The following table gives calculated densities of states near the Fermi level for 9 crystals of space group P4/mmm. The calculations used TPSS and were carried out with VASP. Prior to these calculations, all structures had been relaxed using PBE. Mean atomic masses are derived from the formulas and do not depend on the calculations.

```
crystal     mean atomic mass (u)  DOS within 0.2 eV of the Fermi level (states/eV per atom)
LaYFe2O6                      44                                                      0.497
NiRuSi4                       45                                                      0.352
RbCu4S3                       54                                                      0.517
TiCo6W                        73                                                      0.819
Fe2Co2NiPt                    81                                                      0.809
InPt6P                       165                                                      0.717
InPt6As                      170                                                      0.677
InPt6Sb                      176                                                      0.371
InPt6Bi                      187                                                      0.436
```

The density of states near the Fermi level ranges from 0.352 states/eV per atom for NiRuSi4 to 0.819 states/eV per atom for TiCo6W. No systematic connection between the density of states near the Fermi level and the mean atomic mass is apparent in these data. The series InPt6P 0.717 states/eV per atom, InPt6As 0.677 states/eV per atom, InPt6Sb 0.371 states/eV per atom, InPt6Bi 0.436 states/eV per atom shows the density of states near the Fermi level rising at some steps and falling at others.